I ran MACE-MPA-0 calculations in MACE on 13 crystals of four elements to get their longitudinal speed of sound, elastic constant C33, formation energy and density. The table gives the results.

| crystal | structure | longitudinal speed of sound (km/s) | C33 (GPa) | formation energy (eV/atom) | density (g/cm³) |
|---|---|---|---|---|---|
| Be2GeSnBi4 | I-4 | 2.85 | 58.7 | 0.234 | 7.33 |
| AlNiCuRu | P4mm | 5.64 | 209.7 | −0.087 | 8.37 |
| Al2Ga3InSb6 | P3m1 | 4.00 | 93.5 | −0.148 | 4.97 |
| Mn4AlGaC2 | P-6m2 | 6.02 | 203.3 | −0.218 | 6.48 |
| CuAgIBr | R3m | 2.91 | 55.6 | −0.389 | 5.30 |
| Al3Ga2InAs6 | P31m | 4.94 | 133.9 | −0.392 | 4.43 |
| Co2PdIrSi8 | P4/mmm | 5.84 | 198.1 | −0.416 | 6.21 |
| Ti2V2WC5 | R-3m | 8.68 | 473.2 | −0.561 | 7.58 |
| YScIn2N4 | R3m | 6.57 | 325.6 | −0.748 | 6.61 |
| Zr2HfCN2 | I4/mmm | 7.34 | 516.8 | −1.555 | 9.05 |
| BaHfGa2O6 | P4/mmm | 5.82 | 256.4 | −2.317 | 7.80 |
| LuGa2InO6 | P-3m1 | 6.05 | 245.2 | −2.410 | 7.24 |
| LaAlGa2O6 | R3 | 6.50 | 263.4 | −2.595 | 5.96 |

The highest elastic constant C33 here belongs to Zr2HfCN2, at 516.8 GPa. At the other end is CuAgIBr, with 55.6 GPa. As a rule, a higher elastic constant C33 goes with a higher longitudinal speed of sound in this table. Compare AlNiCuRu with Co2PdIrSi8: the first has the higher elastic constant C33 (209.7 GPa against 198.1 GPa) and still the lower longitudinal speed of sound (5.64 km/s against 5.84 km/s). The 3 crystals that contain carbon have a mean elastic constant C33 of 397.8 GPa, the others one of 184.0 GPa.